We calculated the Fermi velocity and density of states near the Fermi level of 10 crystals that contain molybdenum with LDA. The runs were done in FLEUR. The table shows the results. Before these calculations, the structures were relaxed with PBEsol. The mean atomic mass is not a calculated result. It follows from the formula.

```
crystal,structure,mean Fermi velocity (×10⁵ m/s),DOS within 0.2 eV of the Fermi level (states/eV per atom),mean atomic mass (u)
CoNiIrMo,Pmmm,2.402,1.07,101.4
AlCo2Mo,P4/mmm,2.471,1.12,60.2
NiMo,Pmma,3.272,0.89,77.3
WMoN2,P3m1,3.729,0.64,77.0
MoSi2,fluorite,4.416,0.76,50.7
Ta2Mo,P-3m1,4.836,0.90,152.6
TiMo3,P4/mmm,5.754,0.76,83.9
AgMo3,Cu3Au type,6.289,0.61,98.9
WMoN2,P-3m1,7.460,0.43,77.0
NbWMo2,C2/m,7.461,0.46,117.2
```

The largest value of the density of states near the Fermi level is 1.12 states/eV per atom, for AlCo2Mo. The smallest is 0.43 states/eV per atom, for WMoN2 (P-3m1). The Fermi velocity and the density of states near the Fermi level tend to move in opposite directions. A higher Fermi velocity mostly goes with a lower density of states near the Fermi level. Ta2Mo is an exception. Its Fermi velocity is higher than that of WMoN2 (P3m1) (4.836 ×10⁵ m/s against 3.729 ×10⁵ m/s). But its density of states near the Fermi level is higher: 0.90 states/eV per atom against 0.64 states/eV per atom. The 3 crystals that contain tungsten have a mean density of states near the Fermi level of 0.51 states/eV per atom. The others have a mean of 0.87 states/eV per atom.